## Memo on shear modulus and formation energy of crystals that contain lead

I ran MACE-MPA-0 calculations in MACE 0.3.16 for 15 crystals that contain lead and collected their shear modulus and formation energy in the table below.

| crystal | structure | shear modulus (GPa) | formation energy (eV/atom) |
|---|---|---|---|
| SrSc4PbO8 | Amm2 | 65 | -3.1769 |
| Zr7Pb2O16 | R-3 | 71 | -3.1512 |
| Sc2ZrPbO6 | P2_1/c | 36 | -2.9366 |
| SrNb2PbO6 | P4/mmm | 57 | -2.5031 |
| ZrSiPb2O6 | Amm2 | 35 | -2.3856 |
| ZrNbPb2O6 | P4mm | 35 | -2.3384 |
| Ca6SnPbO2 | Fm-3m | 42 | -1.6490 |
| BaPbSO2 | P4/mmm | 27 | -1.3962 |
| Pb4TeSe2S | I4/mmm | 20 | -0.5083 |
| SnPb3Te2Se2 | C2/m | 20 | -0.4599 |
| SnPb4Te4S | C2/m | 21 | -0.4181 |
| SrPb3 | Cu3Au type | 16 | -0.3466 |
| Mn6GePbC2 | P4/mmm | 65 | -0.0387 |
| Ge3SnPb2 | I-4m2 | 13 | 0.1799 |
| GeSn2Pb3 | Imm2 | 8 | 0.2161 |

Shear modulus and formation energy broadly move in opposite directions. Most crystals with a higher shear modulus have a lower formation energy. An example against the trend: Mn6GePbC2 has a higher shear modulus than ZrSiPb2O6, 65 GPa compared with 35 GPa, and still a higher formation energy, -0.0387 eV/atom compared with -2.3856 eV/atom. The 8 crystals that contain oxygen have a mean formation energy of -2.4421 eV/atom. For the others the mean is -0.1965 eV/atom.

Calculations of this kind cannot tell me whether every crystal here can be made, and some are known only on paper.